# Crystals of space group P3m1, calculated lattice parameter a, density and minimum direct gap

For 15 crystals of space group P3m1, lattice parameter a, density and minimum direct gap were calculated with r2SCAN+D3(BJ) using the unnamed plane-wave code. The results are listed below. The mean atomic mass needs no calculation. It is fixed by the formula.

```json
[
  {"crystal": "ScInS3", "mean atomic mass (u)": 51.19, "a (Å)": 3.909, "density (g/cm³)": 3.505, "minimum direct gap (eV)": 2.01},
  {"crystal": "AlGa2As2P", "mean atomic mass (u)": 57.87, "a (Å)": 3.943, "density (g/cm³)": 4.432, "minimum direct gap (eV)": 1.64},
  {"crystal": "AlAgO2", "mean atomic mass (u)": 41.71, "a (Å)": 2.853, "density (g/cm³)": 6.560, "minimum direct gap (eV)": 2.40},
  {"crystal": "Mo2TeSe3", "mean atomic mass (u)": 92.74, "a (Å)": 3.358, "density (g/cm³)": 7.123, "minimum direct gap (eV)": 1.06},
  {"crystal": "ScInTe3", "mean atomic mass (u)": 108.52, "a (Å)": 4.333, "density (g/cm³)": 5.201, "minimum direct gap (eV)": 0.83},
  {"crystal": "Bi5SbTe7Se2", "mean atomic mass (u)": 147.85, "a (Å)": 4.317, "density (g/cm³)": 7.403, "minimum direct gap (eV)": 0.23},
  {"crystal": "AsTeI", "mean atomic mass (u)": 109.81, "a (Å)": 4.043, "density (g/cm³)": 5.717, "minimum direct gap (eV)": 1.27},
  {"crystal": "Zn2BeTeSe2", "mean atomic mass (u)": 70.89, "a (Å)": 3.983, "density (g/cm³)": 5.281, "minimum direct gap (eV)": 1.95},
  {"crystal": "GeC", "mean atomic mass (u)": 42.32, "a (Å)": 3.216, "density (g/cm³)": 5.957, "minimum direct gap (eV)": 3.62},
  {"crystal": "W2MoS6", "mean atomic mass (u)": 72.89, "a (Å)": 3.170, "density (g/cm³)": 6.750, "minimum direct gap (eV)": 1.60},
  {"crystal": "Al3Ga5Se8", "mean atomic mass (u)": 66.33, "a (Å)": 3.750, "density (g/cm³)": 4.470, "minimum direct gap (eV)": 1.81},
  {"crystal": "Hf4TiSe8S2", "mean atomic mass (u)": 97.18, "a (Å)": 3.690, "density (g/cm³)": 6.729, "minimum direct gap (eV)": 0.39},
  {"crystal": "YScInN3", "mean atomic mass (u)": 48.45, "a (Å)": 3.324, "density (g/cm³)": 6.325, "minimum direct gap (eV)": 2.39},
  {"crystal": "AlGa2BAs4", "mean atomic mass (u)": 59.62, "a (Å)": 3.827, "density (g/cm³)": 4.888, "minimum direct gap (eV)": 0.24},
  {"crystal": "AlGa2As3", "mean atomic mass (u)": 65.20, "a (Å)": 3.992, "density (g/cm³)": 4.818, "minimum direct gap (eV)": 1.38}
]
```

In most pairs of crystals, the one with the larger minimum direct gap has the lower mean atomic mass. AsTeI and AlGa2BAs4 run against this tendency. AsTeI has the larger minimum direct gap, 1.27 eV against 0.24 eV, yet its mean atomic mass is higher: 109.81 u against 59.62 u. Values of minimum direct gap range from 0.23 eV for Bi5SbTe7Se2 to 3.62 eV for GeC.